### Computed mean nearest-neighbour distance, formation energy and minimum optical phonon frequency, crystals that contain sulfur

The table lists mean nearest-neighbour distance, formation energy and minimum optical phonon frequency for 17 crystals that contain sulfur, calculated with MACE-MPA-0 in MACE. Mean atomic mass comes from the formula alone, not from the calculations.

| crystal | structure | mean nearest-neighbour distance (Å) | mean atomic mass (u) | formation energy (eV/atom) | min. optical phonon at Γ (cm⁻¹) |
|---|---|---|---|---|---|
| NaInS2 | R-3m | 2.7289 | 50 | -0.8836 | 124.2 |
| Cr2CdS4 | spinel | 2.4395 | 49 | -0.6948 | 90.2 |
| NaBiS2 | R-3m | 2.8781 | 74 | -0.7654 | 89.3 |
| GaCuS2 | R-3m | 2.2101 | 49 | -0.3867 | 74.3 |
| Zn3SeS2 | I-4m2 | 2.3881 | 57 | -0.7758 | 71.7 |
| TaNb3S8 | Cmmm | 2.4308 | 60 | -0.8741 | 66.3 |
| MgZn3TeS3 | P3m1 | 2.4101 | 56 | -0.8408 | 38.1 |
| Ba4Cu2S3O3 | Cm | 2.3337 | 68 | -1.6378 | 29.2 |
| SrCuBiS3 | Cmcm | 2.5626 | 76 | -0.9001 | 25.1 |
| TaSnS4 | Cmmm | 2.4713 | 71 | -0.5660 | -52.8 |
| Ba2H3S6N | P-62m | 1.7966 | 40 | -0.6124 | -64.5 |
| Cd2TeS | P4/mmm | 2.9095 | 96 | -0.3256 | -74.6 |
| HfSiGeS6 | P2 | 2.2035 | 52 | -0.5166 | -78.1 |
| InSbS4 | Cmmm | 2.5309 | 61 | -0.0811 | -88.2 |
| Nb2S5 | I4/mmm | 2.3522 | 49 | -0.4075 | -94.3 |
| CdCu2GeS4 | Ama2 | 2.3025 | 55 | -0.3135 | -145.6 |
| Cu3Bi2PS6 | P-3m1 | 2.5698 | 69 | -0.0537 | -226.6 |

The minimum optical phonon frequency ranges from -226.6 cm⁻¹ for Cu3Bi2PS6 to 124.2 cm⁻¹ for NaInS2. The formation energy tends to fall as the minimum optical phonon frequency rises, with some exceptions. The comparison between Cr2CdS4 and Ba4Cu2S3O3 breaks the pattern. The minimum optical phonon frequency is 90.2 cm⁻¹ for Cr2CdS4 and 29.2 cm⁻¹ for Ba4Cu2S3O3, but the formation energy of Cr2CdS4, -0.6948 eV/atom, is higher than the -1.6378 eV/atom found for Ba4Cu2S3O3. Imaginary frequencies appear in the table as negative values, and their presence means the structure is not stable in this form. Caveat: the calculations say nothing on whether all these crystals can be made, and some are paper crystals only.